The table below lists the formation energy, density and mean nearest-neighbour distance of 13 crystals of space group R3m, as I calculated them with SevenNet-l3i5 in SevenNet. The column with the mean atomic mass is taken from the formula, not from the calculations.

| crystal | formation energy (eV/atom) | density (g/cm³) | mean atomic mass (u) | mean nearest-neighbour distance (Å) |
|---|---|---|---|---|
| TiSi3O8 | -2.8246 | 1.893 | 21.7 | 1.64 |
| Ca3SiO5 | -3.0029 | 3.003 | 25.4 | 1.97 |
| MgZn3O4 | -1.7291 | 4.780 | 35.6 | 2.00 |
| BaSr2Zr2Nb2O12 | -2.9825 | 5.165 | 45.9 | 2.15 |
| HfGe2N4 | -0.4238 | 7.800 | 54.3 | 2.00 |
| TiAl3Ni3W | -0.3909 | 7.546 | 61.1 | 2.48 |
| Zn5Te2Se2S | -0.5990 | 5.061 | 77.2 | 2.49 |
| ZrSnSe3 | -0.8409 | 4.812 | 89.4 | 2.64 |
| NiCu2Pt | 0.0316 | 12.184 | 95.2 | 2.55 |
| MgCdTe2 | -0.6752 | 4.583 | 98.0 | 2.83 |
| Mg2Zn2HgTe5 | -0.5622 | 5.118 | 101.8 | 2.76 |
| ZnHgSe2 | -0.4282 | 6.485 | 106.0 | 2.55 |
| MgHgTeSe | -0.6091 | 5.556 | 107.9 | 2.73 |

Where the density is higher, the formation energy tends to be higher too. I note BaSr2Zr2Nb2O12 and MgCdTe2 as one departure from the rule. The density of BaSr2Zr2Nb2O12 (5.165 g/cm³) is higher than that of MgCdTe2 (4.583 g/cm³), and still its formation energy, -2.9825 eV/atom, is lower than -0.6752 eV/atom. I find another exception in MgHgTeSe versus Mg2Zn2HgTe5. The density is higher for MgHgTeSe, 5.556 g/cm³ against 5.118 g/cm³, but the formation energy of MgHgTeSe (-0.6091 eV/atom) is lower than that of Mg2Zn2HgTe5 (-0.5622 eV/atom). For the crystals that contain oxygen, 4 in all, the density averages 3.710 g/cm³, while the others average 6.572 g/cm³. I would point to BaSr2Zr2Nb2O12 and Mg2Zn2HgTe5, whose density is 5.165 g/cm³ and 5.118 g/cm³, nearly the same, while the formation energy is -2.9825 eV/atom for BaSr2Zr2Nb2O12 and -0.5622 eV/atom for Mg2Zn2HgTe5.